The table below lists the distance to the site's neighbours and change in volume per atom of 12 point defects in crystals that contain germanium, all calculated with PBEsol in GPAW.

| crystal | crystal structure | defect | mean distance to neighbours (Å) | change in volume (%) |
|---|---|---|---|---|
| TaGe2 | P6_222 | Bi-doped, cell of 27 atoms | 2.8864 | 2.7 |
| TiSiGe | F222 | 25% Nb | 2.7305 | 0.7 |
| Si3Ge5Sn2 | R3m | Sb-doped, cell of 30 atoms | 2.6992 | 1.9 |
| WMoSi3Ge | Cm | 25% As | 2.6633 | 0.2 |
| SiGe7 | P3m1 | Sb-doped, cell of 48 atoms | 2.6505 | 1.8 |
| Si2GeSn | Pmm2 | In-doped, cell of 32 atoms | 2.5891 | 1.7 |
| SiGe3 | P6_3mc | 16.7% Al, −1.6% biaxial strain in the (0001) plane | 2.4657 | 2.4 |
| SiGe | wurtzite | 5.56% As | 2.4384 | 0.0 |
| Si15Ge | P3m1 | P-doped, cell of 48 atoms | 2.3353 | −0.4 |
| Ge2SiN4 | Imma | Al-doped, cell of 28 atoms | 1.9773 | −0.4 |
| SiGeO4 | Cmmm | B-doped, cell of 24 atoms | 1.9729 | 1.5 |
| Ge7C | P3m1 | Si-doped, cell of 32 atoms | 1.9103 | −0.5 |

Of the crystals listed, Bi-doped TaGe2 has the largest distance to the site's neighbours (2.8864 Å), while the smallest distance to the site's neighbours belongs to Si-doped Ge7C (1.9103 Å). Sorting the crystals by change in volume per atom reveals a general tendency for the distance to the site's neighbours to be larger where the change in volume per atom is larger.

A counterexample is provided by SiGe3 with 16.7% Al, whose change in volume per atom of 2.4 % is larger than the 0.7 % of TiSiGe with 25% Nb, while its distance to the site's neighbours of 2.4657 Å is smaller than that of TiSiGe with 25% Nb, which is 2.7305 Å. Another such case concerns B-doped SiGeO4 and SiGe with 5.56% As. Of the two, B-doped SiGeO4 has the larger change in volume per atom, 1.5 % as opposed to 0.0 %. Even so, its distance to the site's neighbours is smaller, with 1.9729 Å for B-doped SiGeO4 and 2.4384 Å for SiGe with 5.56% As.